**Results for crystals of space group I-4m2: minimum direct gaps**

The values of minimum direct gaps shown here for 9 crystals of space group I-4m2 were obtained from calculations with LDA (VWN), run in FLEUR MaX-R8.1. All crystals were first relaxed with PBEsol, and the calculations were then performed on the relaxed structures. The mean atomic mass in the table comes from the formula of each crystal rather than from the calculations.

\begin{tabular}{lrr}
\hline
crystal & minimum direct gap (eV) & mean atomic mass (u) \\
\hline
GaIn2AsP2 & 0.242 & 72.7 \\
ZnCd2SeS2 & 0.809 & 72.2 \\
AlIn2AsP2 & 0.729 & 65.6 \\
Ga3SbP2 & 0.356 & 65.5 \\
Al2GaAs3 & 1.103 & 58.1 \\
Al2InAsP2 & 1.601 & 50.9 \\
Al2GaAsP2 & 1.571 & 43.4 \\
Al2GaP3 & 1.705 & 36.1 \\
Al2GaN3 & 3.237 & 27.6 \\
\hline
\end{tabular}

Of all the entries, Al2GaN3 reaches the largest minimum direct gap and GaIn2AsP2 the smallest, with 3.237 eV and 0.242 eV respectively. On the whole, minimum direct gap and mean atomic mass move in opposite directions here: where the minimum direct gap is larger, the mean atomic mass is mostly lower. A departure from this pattern is seen for ZnCd2SeS2 and Ga3SbP2. Their minimum direct gaps are 0.809 eV and 0.356 eV, so ZnCd2SeS2 has the larger minimum direct gap, but the mean atomic masses are 72.2 u and 65.5 u, so the mean atomic mass of ZnCd2SeS2 is higher. Separating the table into crystals that contain aluminium and those that do not gives mean minimum direct gaps of 1.658 eV for the 6 in the first group and 0.469 eV for the rest. Within the series Al2GaN3 3.237 eV, Al2GaP3 1.705 eV, Al2GaAs3 1.103 eV, where one element is replaced by the next one down its group, the minimum direct gap decreases every time.